Calculated gap between filled and empty levels and maximum atomic spin moment of point defects in crystals that contain zirconium

For this part of the work we calculated the gap between filled and empty levels and maximum atomic spin moment of 12 point defects in crystals that contain zirconium, using PBE as implemented in GPAW, and the results are collected in the table below. All calculations start from structures that had previously been relaxed with PBEsol.

```
crystal	crystal structure	defect	gap between filled and empty levels (eV)	max. spin moment of an atom (μB)
ZrHf2TiO8	P-42m	Li interstitial, cell of 25 atoms	0.000	0.391
Zr3HfO8	Pmm2	Bi-doped, cell of 24 atoms	0.038	0.175
ZrSiO4	Imm2	25% Sb, −1.5% biaxial strain in the (110) plane	0.630	0.186
Ba3ZrTi2O9	P-3m1	O interstitial, cell of 31 atoms	1.153	0.772
Ba2ZrHfO6	P4/mmm	16.7% N	0.000	0.268
ZrHfN2Cl2	–	In-doped, sheet, cell of 24 atoms	0.526	0.224
Li2ZrF6	P-31m	Cu interstitial, cell of 28 atoms	0.236	0.150
Zr2HfGeO8	I-4	N-doped, cell of 24 atoms	1.109	0.261
ZrGeO4	I4_1/a	Ga-doped, cell of 24 atoms	0.000	0.070
Li4ZrO4	Cmcm	12.5% N	0.493	0.273
ZrHf3O8	Pmm2	Ta-doped, cell of 24 atoms	0.000	0.652
ZrO2	Pca2_1	25% Nb	0.000	0.625
```

Knowing the gap between filled and empty levels of a crystal in this table tells us little about its maximum atomic spin moment.